**Minimum direct gaps in crystals that contain magnesium**

For 9 crystals that contain magnesium, minimum direct gaps were calculated with LDA, using VASP. The results are collected below. Before these calculations, the structures were relaxed with r2SCAN. The mean atomic mass is not a calculated result. It follows from the chemical formula.

| crystal | structure | mean atomic mass (u) | minimum direct gap (eV) |
|---|---|---|---|
| NaMgF3 | cubic perovskite | 20.9 | 6.306 |
| MgGa2SiN4 | I-42m | 31.0 | 3.079 |
| MgH2 | rutile | 8.8 | 4.285 |
| MgBe2As2 | P-3m1 | 38.4 | 2.353 |
| MgHg2S3 | Imm2 | 86.9 | 0.419 |
| MgZnTe2 | R3m | 86.2 | 1.171 |
| Mg2SeS | P3m1 | 39.9 | 2.637 |
| Mg2SiGeSe6 | R3 | 62.3 | 0.369 |
| CaMg2ZnCd2O6 | Cm | 39.6 | 1.253 |

For most crystals, the larger the minimum direct gap, the lower the mean atomic mass. Compare NaMgF3 and MgH2. With 6.306 eV, the minimum direct gap of NaMgF3 is larger than the 4.285 eV of MgH2, yet its mean atomic mass, 20.9 u, is higher than 8.8 u. The minimum direct gap ranges from 0.369 eV for Mg2SiGeSe6 to 6.306 eV for NaMgF3. Some of these crystals exist only on paper. Calculations like these cannot tell whether each of them can be made.